**Films with (100) faces: mean nearest-neighbour distance and work function**

Below are mean nearest-neighbour distance and work function for 10 films with (100) faces. The values come from PBEsol calculations run in VASP 6.6.1.

| crystal | crystal structure | film | mean nearest-neighbour distance (Å) | work function (eV) |
|---|---|---|---|---|
| Zr3Hf2Ta5N5(100) | – | 8 Å, Hf at the surface | 2.115 | 4.00 |
| MnFeCo(100) | Fmm2 | 6.8 Å | 2.361 | 4.07 |
| Cu3Ge(100) | Pmmn | 4.2 Å | 2.560 | 4.80 |
| HfTa2O6(100) | I4/mmm | 7.1 Å | 2.013 | 3.03 |
| InAu3(100) | I4/mmm | 8.3 Å | 2.862 | 4.75 |
| WMo5(100) | C2/m | 3.8 Å | 2.439 | 4.17 |
| Hf2TiN3(100) | C2/m | 19.9 Å | 2.157 | 2.59 |
| Rb3In2AuS3(100) | – | 10 Å, In at the surface | 2.811 | 4.55 |
| YRh2Si2(100) | I4/mmm | 8.0 Å | 2.476 | 4.28 |
| TaPt3(100) | Pmmn | 4.6 Å | 2.609 | 5.40 |

Crystals with a larger work function mostly have a larger mean nearest-neighbour distance as well. Cu3Ge(100) and Rb3In2AuS3(100) go against this. Cu3Ge(100) has the larger work function (4.80 eV against 4.55 eV), yet its mean nearest-neighbour distance is smaller: 2.560 Å against 2.811 Å.

TaPt3(100) has the largest work function in the table, 5.40 eV. Hf2TiN3(100) has the smallest, 2.59 eV. Mean work function: 3.21 eV for the 3 crystals that contain hafnium, 4.57 eV for the others.